## Exercise: lattice thermal conductivity at 300 K and minimum optical phonon frequency across crystals of three elements

In this exercise we work with 9 crystals of three elements, whose lattice thermal conductivity at 300 K and minimum optical phonon frequency were computed at the r2SCAN level in the unnamed code. Unlike the other columns, the mean atomic mass comes from the chemical formula, not from the calculations.

| crystal | structure | mean atomic mass (u) | lattice thermal conductivity at 300 K (W/(m K)) | min. optical phonon at Γ (cm⁻¹) |
|---|---|---|---|---|
| Ga2In3N5 | Imm2 | 55 | 59 | 83.4 |
| Ga3In2P5 | I-4m2 | 59 | 46 | 60.4 |
| Al3InP4 | Amm2 | 40 | 38 | 73.0 |
| In5SbAs4 | Imm2 | 100 | 13 | 40.7 |
| YVO4 | I4_1/amd | 34 | 9 | 92.4 |
| Cd4SeS3 | Pmm2 | 78 | 9 | 41.0 |
| TiGeO4 | Pmc2_1 | 31 | 9 | 92.8 |
| ZnCdSe2 | Pmn2_1 | 84 | 5 | 35.4 |
| ZnCd5Se6 | P3m1 | 92 | 5 | 21.6 |

Mean atomic mass and minimum optical phonon frequency tend to move in opposite directions here, a higher mean atomic mass mostly coming with a lower minimum optical phonon frequency. Compare Ga2In3N5 with Al3InP4. With 55 u against 40 u, Ga2In3N5 has the higher mean atomic mass, and still its minimum optical phonon frequency is higher: 83.4 cm⁻¹ against 73.0 cm⁻¹. Reading down the column, TiGeO4 has the highest minimum optical phonon frequency, 92.8 cm⁻¹, and ZnCd5Se6 the lowest, 21.6 cm⁻¹. If only the 3 crystals that contain selenium are taken, the mean minimum optical phonon frequency is 32.7 cm⁻¹. Without them it is 73.8 cm⁻¹.